**Computed density, formation energy and mean nearest-neighbour distance in crystals that contain selenium**

This table gives calculated values of the density, formation energy and mean nearest-neighbour distance for 9 crystals that contain selenium. The calculations used PET-OMat-S as implemented in UPET 0.3.1.

```
crystal       structure  density (g/cm³)  formation energy (eV/atom)  mean nearest-neighbour distance (Å)
Hg2Sn2TeSe3        Pmmm             7.59                       −0.21                               2.9450
GeSnSe2          P4/mmm             5.71                       −0.29                               2.9359
Rb2Pt3Se2S2        Cmmm             6.48                       −0.69                               2.7210
MgCdTeSe     I2_12_12_1             4.49                       −0.79                               2.6907
Cd6Te3SeS2           Cm             5.26                       −0.53                               2.6721
Hf3P2Se2S          Amm2             7.97                       −0.96                               2.5856
ZnCd2Se3             Cc             5.28                       −0.65                               2.5550
ScZnAsSe            R3m             4.16                       −0.78                               2.5189
Li2SeS           P6_3mc             2.89                       −0.91                               2.4809
```

There is a tendency for a higher formation energy to go with a larger mean nearest-neighbour distance. One counterexample is ZnCd2Se3, whose formation energy of −0.65 eV/atom is higher than that of MgCdTeSe (−0.79 eV/atom), although its mean nearest-neighbour distance, 2.5550 Å, is smaller than the 2.6907 Å of MgCdTeSe.

The 4 crystals that contain sulfur have a mean formation energy of −0.77 eV/atom, compared with −0.54 eV/atom for the others. Among these crystals, the formation energy is highest for Hg2Sn2TeSe3 and lowest for Hf3P2Se2S, at −0.21 eV/atom and −0.96 eV/atom respectively.